Crystals that contain selenium and their calculated density and mean nearest-neighbour distance

For 13 crystals that contain selenium, the density and mean nearest-neighbour distance given here were obtained from SevenNet-l3i5+D3(BJ) calculations carried out with SevenNet. The mean atomic mass listed in the table is not a result of the calculations but follows directly from the chemical formula.

| crystal | density (g/cm³) | mean nearest-neighbour distance (Å) | mean atomic mass (u) |
|---|---|---|---|
| BeSe (NiAs type) | 5.133 | 2.4244 | 44.0 |
| AlCu2BSe4 (I-4) | 5.257 | 2.1988 | 60.1 |
| Zn2SeS (R3m) | 4.757 | 2.3626 | 60.4 |
| Sn3SeS5 (P3m1) | 4.741 | 2.5999 | 66.2 |
| Zn4Cd3Se3S4 (R3m) | 4.922 | 2.4152 | 68.9 |
| MnCdSe2 (P3m1) | 5.045 | 2.5534 | 81.3 |
| MoSe2 (R3m) | 7.070 | 2.5312 | 84.6 |
| BaMgTeSe (R3m) | 5.143 | 2.9721 | 92.1 |
| GaAgTeSe (I2_12_12_1) | 5.818 | 2.5483 | 96.0 |
| In2TeSe (P6_3mc) | 5.518 | 2.7607 | 109.1 |
| Sb2Te2Se (R-3m) | 6.481 | 2.9817 | 115.5 |
| Bi2Se2S (R-3m) | 7.412 | 2.8813 | 121.6 |
| HgSe (P3_221) | 8.882 | 2.5656 | 139.8 |

The mean atomic mass and the mean nearest-neighbour distance tend to rise together: where the mean atomic mass is higher, the mean nearest-neighbour distance is mostly larger too. This is not without exceptions. HgSe, whose mean atomic mass of 139.8 u is higher than that of BaMgTeSe (92.1 u), has a mean nearest-neighbour distance of 2.5656 Å, which is smaller than the 2.9721 Å of BaMgTeSe. The mean nearest-neighbour distance is largest for Sb2Te2Se, at 2.9817 Å, and smallest for AlCu2BSe4, at 2.1988 Å.